# Calculated formation energy, density and mean nearest-neighbour distance of crystals of space group Pm-3m

This table holds calculated values of the formation energy, density and mean nearest-neighbour distance for 11 crystals of space group Pm-3m, obtained with r2SCAN in VASP. The column for mean atomic mass comes from the formula alone and not from the calculations.

```
crystal   formation energy (eV/atom)  density (g/cm³)  mean nearest-neighbour distance (Å)  mean atomic mass (u)
Sc4As3P                        -1.63             4.48                               2.7220                  54.4
TiV3N4                         -1.38             6.01                               2.0701                  32.1
Ba3GaO                         -1.31             5.17                               2.9380                  99.5
Ti3InN4                        -1.23             6.27                               2.1833                  39.3
Hf3TaC4                        -1.10            13.18                               2.2919                  95.6
V4CN3                          -1.03             6.14                               2.0581                  32.2
La3AlN                         -0.92             5.75                               2.7586                  91.5
Cd3PbTe4                       -0.39             7.34                               3.1014                 131.9
Al4As3P                        -0.28             4.28                               2.6028                  45.5
Fe3GeC                          0.34             8.24                               2.0058                  50.4
LaC6                            1.85             4.72                               1.5555                  30.1
```

Cd3PbTe4 has the largest mean nearest-neighbour distance in the table, 3.1014 Å, and LaC6 has the smallest, 1.5555 Å. The mean nearest-neighbour distance and the mean atomic mass largely go together: a larger mean nearest-neighbour distance usually comes with a higher mean atomic mass. Sc4As3P and Hf3TaC4 go against this tendency: Sc4As3P has the larger mean nearest-neighbour distance (2.7220 Å against 2.2919 Å), yet its mean atomic mass is lower (54.4 u against 95.6 u).